**Crystals of three elements: calculated volume per atom and density**

The table lists 15 crystals of three elements with their volume per atom and density, calculated with MACE-MPA-0 in MACE 0.3.16.

\begin{tabular}{lrrr}
\hline
crystal & structure & volume per atom (Å³) & density (g/cm³) \\
\hline
HfVO4 & P2\_1/c & 11.550 & 7.031 \\
Cr6AlGa & Pm-3 & 12.274 & 6.911 \\
YNiC2 & Amm2 & 12.401 & 5.745 \\
Sr2Cu3O5 & Immm & 12.739 & 5.812 \\
NbGeC2 & P3m1 & 13.082 & 6.015 \\
YCo2Si2 & I4/mmm & 14.753 & 5.919 \\
NaBiO2 & I4\_1/amd & 15.252 & 7.185 \\
Fe4HgPb & P-6m2 & 15.585 & 11.209 \\
In3Cu5O4 & Cm & 16.383 & 6.134 \\
GeSnO4 & P2\_1 & 18.236 & 3.875 \\
AlInP2 & R-3m & 18.552 & 4.559 \\
ScCuS2 & I-42d & 21.477 & 3.337 \\
CuAuSn2 & P-3m1 & 21.634 & 9.555 \\
Ga4InP5 & R3m & 22.044 & 4.132 \\
LaTeBr & Pnma & 30.628 & 6.260 \\
\hline
\end{tabular}

The density does not follow the volume per atom in any clear way here. In g/cm³, density is 1.6605 times the mean atomic mass in u divided by the volume per atom in Å³. The volume per atom hardly separates ScCuS2 from CuAuSn2 (21.477 Å³ and 21.634 Å³), while the density does: 3.337 g/cm³ for ScCuS2, 9.555 g/cm³ for CuAuSn2.